Crystals that contain aluminium and their computed formation energy, mean nearest-neighbour distance and density

Here we have 10 crystals that contain aluminium. Their formation energy, mean nearest-neighbour distance and density were computed with PBEsol, using VASP.

| crystal | structure | formation energy (eV/atom) | mean nearest-neighbour distance (Å) | density (g/cm³) |
|---|---|---|---|---|
| Ti3Al4 | I4/mmm | -0.209 | 2.758 | 3.733 |
| TaNb3Al8 | Cm | -0.313 | 2.692 | 5.881 |
| AlGa2Au3Te6 | Cm | -0.138 | 2.641 | 6.987 |
| AlGaIn6As8 | Pm | -0.211 | 2.566 | 5.352 |
| SmMn2AlAs | I4mm | -0.360 | 2.542 | 7.101 |
| La2AlGaNi8 | P-6m2 | -0.417 | 2.498 | 8.085 |
| Y2ScAl3N6 | P3m1 | -1.380 | 1.996 | 4.012 |
| AlGa3O6 | R32 | -2.245 | 1.915 | 5.838 |
| AlFeAs2O6 | R3m | -1.634 | 1.848 | 4.514 |
| AlBN2 | P3m1 | -1.071 | 1.641 | 3.327 |

On the whole, the mean nearest-neighbour distance follows the formation energy: a crystal with a higher formation energy usually has a larger mean nearest-neighbour distance. The tendency does not hold for AlBN2 and AlGa3O6. The formation energy is -1.071 eV/atom for AlBN2 and -2.245 eV/atom for AlGa3O6, while the mean nearest-neighbour distance is 1.641 Å and 1.915 Å respectively, so the mean nearest-neighbour distance of AlBN2 is smaller. The highest formation energy in the table belongs to AlGa2Au3Te6 (-0.138 eV/atom), the lowest to AlGa3O6 (-2.245 eV/atom).